Listed below are the formation energy, density and volume per atom of 8 crystals of space group Cm that contain phosphorus. The numbers come from calculations with LDA as the method and Quantum ESPRESSO 7.5 as the code.

| crystal | formation energy (eV/atom) | density (g/cm³) | volume per atom (Å³) |
|---|---|---|---|
| Al5GaSb3P3 | -0.26 | 3.83 | 23.933 |
| AlGa6InAs6P2 | -0.32 | 5.04 | 22.083 |
| Al2Ga3P5 | -0.48 | 3.51 | 19.770 |
| AlGa2P3 | -0.47 | 3.64 | 19.737 |
| AlGa3P4 | -0.45 | 3.80 | 19.677 |
| Al3B3P2N4 | -0.65 | 2.72 | 11.763 |
| AlGaB3P3N2 | -0.37 | 3.55 | 11.713 |
| Al2B3P3N2 | -0.52 | 2.97 | 11.601 |

- In the density column, the top value is found for AlGa6InAs6P2 and the bottom value for Al3B3P2N4, 5.04 g/cm³ and 2.72 g/cm³ respectively.
- As a rule, where the density is higher, the formation energy is higher too.
- Compare AlGa6InAs6P2 with Al5GaSb3P3: although AlGa6InAs6P2 has the higher density, 5.04 g/cm³ as opposed to 3.83 g/cm³, its formation energy (-0.32 eV/atom) is lower than that of Al5GaSb3P3 (-0.26 eV/atom).
- Averaged over the 3 crystals that contain boron, the density is 3.08 g/cm³, and over the remaining ones it is 3.96 g/cm³.
- Close agreement in density between Al5GaSb3P3 and AlGa3P4, at 3.83 g/cm³ and 3.80 g/cm³, is not matched in formation energy, which comes to -0.26 eV/atom and -0.45 eV/atom respectively.